Calculations with PBE, performed in GPAW, yield the work function, surface energy and density of states near the Fermi level of the 12 films with (001) faces listed below.

| crystal | crystal structure | film | work function (eV) | surface energy (J/m²) | DOS within 0.2 eV of the Fermi level (states/eV per atom) |
|---|---|---|---|---|---|
| BaSn(001) | Cmcm | 9.4 Å | 3.0 | 0.5 | 0.950 |
| ZrSi(001) | Cmcm | 17.0 Å | 3.5 | 1.8 | 0.377 |
| W(001) | bcc | 11.2 Å | 4.1 | 4.0 | 0.867 |
| TiVSi4(001) | P2/c | 8.1 Å | 4.1 | 2.3 | 0.646 |
| Al2Ga(001) | I4/mmm | 17.6 Å | 4.2 | 0.9 | 0.403 |
| Ti3Sn(001) | Cmcm | 4.7 Å | 4.2 | 1.5 | 1.997 |
| AlNi(001) | P2_13 | 9.3 Å | 4.4 | 1.8 | 0.371 |
| Cu4Pt(001) | Immm | 19.7 Å | 4.4 | 1.6 | 0.394 |
| WSi2(001) | I4/mmm | 15.6 Å | 4.5 | 2.5 | 0.392 |
| Fe(001) | fcc | 5.2 Å | 4.8 | 2.1 | 0.951 |
| PdPtTe2(001) | C2/m | 20.3 Å | 4.8 | 0.6 | 0.557 |
| Au2Pd(001) | I4/mmm | 17.8 Å | 5.2 | 0.9 | 0.437 |

Of all crystals listed, Au2Pd(001) has the largest work function (5.2 eV) and BaSn(001) the smallest (3.0 eV). A relation between the work function and the density of states near the Fermi level is not apparent from these data.